**Table: product of resistivity and mean free path, Drude plasma energy and density of crystals of two elements**

For 9 crystals of two elements, the product of resistivity and mean free path, Drude plasma energy and density were calculated with PBEsol using VASP 6.6.1, and the results are collected in the table below.

| crystal | resistivity × mean free path (×10⁻¹⁶ Ω m²) | Drude plasma energy (eV) | density (g/cm³) |
|---|---|---|---|
| Al5W (R32) | 18.437 | 4.31 | 5.815 |
| CaLa (P4/nmm) | 15.069 | 3.47 | 3.974 |
| AlRu (P3m1) | 13.046 | 4.12 | 7.517 |
| LaSi2 (I4_1/amd) | 12.166 | 5.30 | 5.135 |
| NbP (Cmcm) | 11.973 | 4.56 | 6.897 |
| MgZn2 (Cmcm) | 10.225 | 7.64 | 5.262 |
| Pt2Si3 (P-3m1) | 9.245 | 6.82 | 9.970 |
| TaMo2 (I4/mmm) | 8.656 | 7.20 | 12.876 |
| AuPt3 (I4/mmm) | 6.463 | 5.93 | 20.991 |

There is a general tendency for the density to fall as the product of resistivity and mean free path rises: a larger product of resistivity and mean free path mostly goes with a lower density. AlRu and MgZn2 go against this tendency. The product of resistivity and mean free path is larger for AlRu (13.046 ×10⁻¹⁶ Ω m²) than for MgZn2 (10.225 ×10⁻¹⁶ Ω m²), whereas the density of AlRu, 7.517 g/cm³, is higher than that of MgZn2, 5.262 g/cm³.